## Calculated mean nearest-neighbour distance and band gap of single layers that contain selenium

This table covers 9 single layers that contain selenium. For each, it gives the mean nearest-neighbour distance and band gap. We calculated them with RPBE+D3 in GPAW.

| crystal | mean nearest-neighbour distance (Å) | band gap (eV) |
|---|---|---|
| Bi2Te2Se | 3.042 | 1.1 |
| SnSeS | 2.658 | 1.0 |
| SnSe2 | 2.746 | 0.9 |
| SbAsTe2Se | 2.903 | 0.7 |
| InSbTe2Se | 2.951 | 0.6 |
| GeSn3Se4S4 | 2.583 | 0.6 |
| GeSnSe2S2 | 2.545 | 0.5 |
| Ge3SnSe4S4 | 2.525 | 0.3 |
| GeSeS | 2.500 | 0.2 |

Of all crystals here, Bi2Te2Se has the largest band gap, with 1.1 eV. At the other end is GeSeS, with 0.2 eV. In most cases, a larger mean nearest-neighbour distance comes with a larger band gap.

InSbTe2Se and SnSeS break the pattern. The mean nearest-neighbour distance is 2.951 Å for InSbTe2Se and 2.658 Å for SnSeS. The band gap is 0.6 eV for InSbTe2Se and 1.0 eV for SnSeS, so that of InSbTe2Se is smaller. Crystals that contain germanium number 4. On average their band gap is 0.4 eV, against 0.9 eV for the others.